### Calculated density, lattice parameter a and formation energy for crystals of space group P2_1 that contain oxygen

We calculated density, lattice parameter a and formation energy for 11 crystals of space group P2_1 that contain oxygen with PBEsol in GPAW, and the results are collected in the table below. Unlike the other columns, mean atomic mass follows from the chemical formula alone.

| crystal | density (g/cm³) | a (Å) | mean atomic mass (u) | formation energy (eV/atom) |
|---|---|---|---|---|
| ScTaO4 | 7.4 | 5.00 | 48.3 | -3.24 |
| ZrHfSn2O8 | 7.1 | 5.79 | 52.9 | -2.60 |
| WTeO6 | 6.5 | 3.83 | 50.9 | -1.53 |
| ZrNbNO3 | 6.1 | 5.03 | 41.0 | -2.67 |
| Nb2SeCO2 | 5.7 | 5.87 | 51.5 | -1.15 |
| WMoO6 | 5.6 | 3.90 | 47.0 | -2.09 |
| SiGeAs2O | 4.4 | 6.04 | 53.3 | -0.52 |
| SiGeN2O | 3.7 | 5.39 | 28.9 | -1.14 |
| TiGeN2O | 3.5 | 5.76 | 32.9 | -1.20 |
| AlNO4 | 2.6 | 4.44 | 17.5 | -1.06 |
| AlPO4 | 2.1 | 5.03 | 20.3 | -2.62 |

In most cases a higher mean atomic mass goes along with a higher density. SiGeAs2O and ScTaO4 are a case where it does not hold. SiGeAs2O has 53.3 u for mean atomic mass and ScTaO4 has 48.3 u, yet the density of SiGeAs2O is lower, at 4.4 g/cm³ against 7.4 g/cm³.

SiGeAs2O has the heavier atoms, but ScTaO4 is still denser. The atoms of SiGeAs2O each take up 20.3 Å³, while those of ScTaO4 take up 10.8 Å³. Look at ZrHfSn2O8 and SiGeAs2O: with mean atomic mass at 52.9 u and 53.3 u they are close, yet the density is 7.1 g/cm³ for one and 4.4 g/cm³ for the other. The highest density in the table belongs to ScTaO4, at 7.4 g/cm³, and the lowest to AlPO4, at 2.1 g/cm³.